The table lists the elastic constant C44, Young's modulus, elastic constant C11 and bulk modulus of 10 crystals that contain beryllium, calculated with PET-MAD-S 1.6 in UPET.

| crystal | C44 (GPa) | Young's modulus (GPa) | C11 (GPa) | bulk modulus (GPa) |
|---|---|---|---|---|
| BeS (zinc blende) | 86.6 | 162.70 | 156.1 | 95.36 |
| Be5TeS4 (I-4m2) | 73.0 | 137.88 | 167.4 | 87.48 |
| BeSe (wurtzite) | 43.8 | 129.30 | 155.1 | 76.84 |
| BeSnP2 (I-42d) | 62.6 | 119.85 | 120.2 | 73.85 |
| ZnBeS2 (P3m1) | 38.8 | 115.14 | 142.6 | 83.45 |
| Zn3Be2Se4S (I-4m2) | 51.6 | 99.93 | 127.0 | 69.25 |
| Zn3BeSeS3 (R3m) | 33.9 | 96.19 | 128.0 | 74.80 |
| Mg2Zn3BeTe6 (P3m1) | 16.4 | 52.50 | 73.5 | 42.93 |
| HfBeAg2S4 (I-42m) | 11.4 | 38.23 | 80.6 | 66.01 |
| BeCd4Te5 (R3m) | 11.7 | 37.15 | 58.8 | 40.28 |

Crystals with a higher bulk modulus mostly have a higher elastic constant C11 as well. One exception is BeS. Its bulk modulus is higher than that of Be5TeS4, 95.36 GPa against 87.48 GPa, but its elastic constant C11 is lower, 156.1 GPa against 167.4 GPa.